Below are 7 crystals of space group P6_3/mmc that contain selenium with their minimum optical phonon frequency and maximum zone-centre phonon frequency without LO shift. The values come from calculations with PET-OMAD-S, run in UPET. The mean atomic mass was not calculated with the other values. It is taken from the formula.

| crystal | min. optical phonon at Γ (cm⁻¹) | mean atomic mass (u) | max. phonon at Γ, no LO shift (cm⁻¹) |
|---|---|---|---|
| GaInSe3 | -125 | 84 | 259.8 |
| AlInSe3 | -81 | 76 | 360.9 |
| KNbSe2 | 40 | 72 | 300.4 |
| NaNbSe2 | 39 | 68 | 303.6 |
| BaNiSe3 | 36 | 87 | 253.1 |
| CaSe | 83 | 60 | 208.4 |
| Cs3AuSe | -26 | 135 | 148.9 |

Where the mean atomic mass is higher, the minimum optical phonon frequency is mostly lower. An exception is BaNiSe3. It has a higher mean atomic mass than AlInSe3 (87 u and 76 u), yet a higher minimum optical phonon frequency (36 cm⁻¹ and -81 cm⁻¹). CaSe has the highest minimum optical phonon frequency in the table, 83 cm⁻¹. GaInSe3 has the lowest minimum optical phonon frequency, -125 cm⁻¹.

Negative frequencies in the table stand for imaginary ones. An imaginary frequency means the structure is not stable in this form.